### Crystals of space group P4/mmm: density, band gap, volume per atom and elastic constant C33

This page collects calculated density, band gap, volume per atom and elastic constant C33 for 6 crystals of space group P4/mmm. The calculations used r2SCAN+D3(BJ)-ATM in the unnamed code.

```
crystal    density (g/cm³)  band gap (eV)  volume per atom (Å³)  C33 (GPa)
TiAl2Ag              5.470          0.000                 15.91      141.6
KLaHf2O6             7.612          4.047                 13.76      376.9
Ba2NbAlO6            6.369          0.697                 12.79      248.1
Ba2TaAlO6            7.517          1.308                 12.78      245.9
Ba2AlSbO6            6.762          1.058                 12.75      221.2
Ba2ZrHfO6            7.264          3.944                 14.64      336.6
```

On the whole, the band gap is larger in crystals whose elastic constant C33 is higher. The tendency does not hold for Ba2NbAlO6 compared with Ba2TaAlO6. Ba2NbAlO6 has the higher elastic constant C33, 248.1 GPa against 245.9 GPa. Its band gap of 0.697 eV is still smaller than the 1.308 eV of Ba2TaAlO6. KLaHf2O6 has the highest elastic constant C33 here (376.9 GPa). TiAl2Ag has the lowest (141.6 GPa).